The table lists the density of states near the Fermi level, work function and surface energy of 11 films that contain tungsten, calculated with PBE in VASP.

| crystal | crystal structure | film | DOS within 0.2 eV of the Fermi level (states/eV per atom) | work function (eV) | surface energy (J/m²) |
|---|---|---|---|---|---|
| TiVWN3(010) | Amm2 | 8.5 Å | 0.54 | 4.1 | 2.80 |
| Nb2W2Mo(100) | C2/m | 19.7 Å | 0.68 | 4.2 | 3.30 |
| V2WGe6(001) | C222 | 6.6 Å | 1.20 | 4.4 | 1.43 |
| W2MoN3(010) | Cm | 8.6 Å | 0.55 | 4.4 | 1.74 |
| W3MoSi8(010) | Cmmm | 3.9 Å | 1.12 | 4.5 | 2.36 |
| WB(001) | Cmcm | 9.3 Å | 0.60 | 4.5 | 3.43 |
| NbWMo(001) | Cmcm | 6.8 Å | 1.14 | 4.6 | 2.89 |
| WC(11-20) | WC type | 10.2 Å | 0.37 | 4.7 | 3.75 |
| Ta2WMo2(010) | Cm | 6.8 Å | 0.98 | 4.7 | 2.88 |
| WAs2(110) | C2/m | 12.4 Å | 0.56 | 4.8 | 0.97 |
| WP(100) | Pnma | 8.5 Å | 0.56 | 4.9 | 2.24 |

Knowing the density of states near the Fermi level of one of these crystals gives little indication of its surface energy.